Calculated change in volume per atom and distance to the site's neighbours of point defects in crystals that contain carbon

This table holds calculated change in volume per atom and distance to the site's neighbours for 10 point defects in crystals that contain carbon. The method is CHGNet 0.3.0, and the program is the chgnet package.

| crystal | crystal structure | defect | change in volume (%) | mean distance to neighbours (Å) |
|---|---|---|---|---|
| ZrHf3CN3 | R3m | Se-doped, cell of 32 atoms | 2.77 | 2.50 |
| Nb4CN3 | Cmmm | 16.7% B | 1.04 | 2.30 |
| TaC | rock salt | W-doped, cell of 32 atoms | -0.40 | 2.24 |
| TiTaNb2C4 | P4mm | W-doped, cell of 32 atoms | -0.61 | 2.21 |
| Ti4C3 | C2/m | 25% Pb, +3% biaxial strain in the (10-10) plane | 12.70 | 2.20 |
| SiC | Pm | O-doped, cell of 24 atoms | 6.51 | 2.19 |
| TaCrMoC3 | P3m1 | 25% V, +1% biaxial strain in the (0001) plane | -0.86 | 2.18 |
| Ti2CN | R-3m | 7.14% Mo | 0.31 | 2.17 |
| B4C | R-3m | Ga-doped, cell of 60 atoms | 1.15 | 1.89 |
| Li2CN2 | I4/mmm | Si-doped, cell of 45 atoms | 4.74 | 1.75 |

Distance to the site's neighbours and change in volume per atom are not clearly related in these data. Of all entries, Se-doped ZrHf3CN3 has the largest distance to the site's neighbours (2.50 Å) and Si-doped Li2CN2 the smallest (1.75 Å). Distance to the site's neighbours barely separates Ti4C3 with 25% Pb from O-doped SiC (2.20 Å, 2.19 Å). Change in volume per atom does: 12.70 % against 6.51 %.